The following table contains calculated values of the longitudinal speed of sound and density for 9 crystals of space group P2/m that contain copper. The calculations were carried out in LAMMPS 22 Jul 2025 with EAM. The mean atomic mass is determined by the formula alone and does not come from the calculations.

| crystal | mean atomic mass (u) | longitudinal speed of sound (km/s) | density (g/cm³) |
|---|---|---|---|
| FeNi2Cu | 59 | 5.1 | 8.686 |
| Co3Ni4Cu | 59 | 5.6 | 8.887 |
| Co2NiCu | 60 | 5.4 | 8.874 |
| Co3Cu5 | 62 | 4.9 | 8.896 |
| NiCu2Ag | 73 | 4.0 | 9.139 |
| Co2CuPt | 94 | 4.4 | 13.166 |
| NiCu2Au | 96 | 3.5 | 12.204 |
| Ni2Cu3Au3 | 112 | 3.4 | 13.708 |
| CoCuPt2 | 128 | 4.2 | 16.546 |

Of the crystals listed, Co3Ni4Cu has the highest longitudinal speed of sound, at 5.6 km/s, and Ni2Cu3Au3 the lowest, at 3.4 km/s. As a rule, the crystals with the higher longitudinal speed of sound are those with the lower mean atomic mass. CoCuPt2 and NiCu2Au run against this tendency. Although CoCuPt2 has the higher longitudinal speed of sound (4.2 km/s, compared with 3.5 km/s for NiCu2Au), its mean atomic mass of 128 u is higher than the 96 u of NiCu2Au. The 5 crystals that contain cobalt have a mean longitudinal speed of sound of 4.9 km/s, the others one of 4.0 km/s.